Point defects in crystals that contain molybdenum: calculated maximum shift of a host atom, defect formation energy and outward shift of the neighbours

The maximum shift of a host atom, defect formation energy and outward shift of the neighbours of 12 point defects in crystals that contain molybdenum were obtained from PET-OMat-S calculations performed with UPET 0.3.1 and are collected in the table.

| crystal | crystal structure | defect | max. shift of a host atom (Å) | defect formation energy (eV) | mean outward shift of neighbours (Å) |
|---|---|---|---|---|---|
| WMoAsP3 | Cm | As-on-Mo antisite, cell of 36 atoms | 0.22 | 3.3 | 0.1 |
| MoTe2 | – | Mo-on-Te antisite, sheet, cell of 36 atoms | 0.21 | 3.7 | 0.2 |
| W2MoSe2S4 | – | Se-on-W antisite (next to 4 S and 2 Se), sheet, cell of 27 atoms | 0.19 | 5.3 | 0.1 |
| ZrMoN2 | P-6 | Zr vacancy (3-fold site), cell of 35 atoms | 0.15 | 3.5 | 0.0 |
| MoTeS | – | S vacancy, sheet, cell of 35 atoms | 0.14 | 3.2 | 0.1 |
| W3MoSi7Ge | Pmm2 | Si vacancy (site 4 of 5), cell of 23 atoms | 0.13 | 2.3 | 0.0 |
| ReMoS4 | – | S vacancy (next to 1 Mo and 2 Re), sheet, cell of 35 atoms | 0.13 | 1.1 | 0.1 |
| TaMoN | P4/nmm | Ta vacancy, cell of 23 atoms | 0.12 | 2.5 | 0.1 |
| WMoSe4 | – | Mo vacancy, sheet, cell of 35 atoms | 0.06 | 4.6 | 0.0 |
| WMo2Si6 | C222 | Si-on-W antisite, cell of 36 atoms | 0.05 | 4.2 | 0.0 |
| NbW2MoSi8 | P2/m | W vacancy (site 1 of 2), cell of 23 atoms | 0.03 | 3.7 | 0.0 |
| W2MoSi5Ge | Cm | Ge-on-Si antisite (next to 1 Mo, 5 Si and 4 W), cell of 27 atoms | 0.03 | 0.7 | 0.0 |

For the 4 entries that contain silicon, the maximum shift of a host atom averages 0.06 Å. The remaining entries average 0.15 Å. A larger outward shift of the neighbours is, in most cases, accompanied by a larger maximum shift of a host atom. Not every pair fits. For the Ta vacancy in TaMoN the outward shift of the neighbours is 0.1 Å and the maximum shift of a host atom is 0.12 Å. For the Zr vacancy in ZrMoN2 they are 0.0 Å and 0.15 Å. The maximum shift of a host atom of the Ta vacancy in TaMoN is smaller, although its outward shift of the neighbours is larger. The energies given are for neutral defects, with atoms taken from or given to the pure elements.